Calculated mean nearest-neighbour distance, density and band gap for crystals of space group Fm-3m

This table collects calculated mean nearest-neighbour distance, density and band gap for 10 crystals of space group Fm-3m. The calculations used PBE and were carried out in CP2K 2026.2. The mean atomic mass is not a calculated result but follows directly from the formula.

\begin{tabular}{lrrrr}
\hline
crystal & mean nearest-neighbour distance (Å) & density (g/cm³) & mean atomic mass (u) & band gap (eV) \\
\hline
Ca2FeH6 & 1.79 & 2.730 & 16 & 1.43 \\
Sr2NiWO6 & 2.11 & 6.784 & 51 & 1.44 \\
KLaTi2O6 & 2.13 & 5.046 & 37 & 1.65 \\
Ba2CaIrO6 & 2.19 & 6.587 & 60 & 0.00 \\
KHf2BiO6 & 2.23 & 8.376 & 70 & 0.74 \\
AlFe3 & 2.50 & 6.708 & 49 & 0.00 \\
Sr6BiSbN2 & 2.84 & 5.090 & 88 & 0.19 \\
Cs2AlCuBr6 & 2.84 & 4.548 & 84 & 0.00 \\
Cs2InAuBr6 & 3.03 & 4.993 & 106 & 0.00 \\
Cs2AgSbBr6 & 3.09 & 4.361 & 97 & 0.85 \\
\hline
\end{tabular}

KHf2BiO6 shows the highest density in the table (8.376 g/cm³). The lowest density belongs to Ca2FeH6 (2.730 g/cm³). The data give no clear connection between density and mean nearest-neighbour distance.

Splitting the table, the 4 crystals that contain oxygen give a mean density of 6.698 g/cm³ and the others a mean of 4.738 g/cm³. For KLaTi2O6 and Sr6BiSbN2, the density hardly differs (5.046 g/cm³ against 5.090 g/cm³), whereas the mean nearest-neighbour distance differs markedly (2.13 Å against 2.84 Å).

Volumes calculated with PBE are usually slightly larger than measured ones, which makes the densities slightly too low.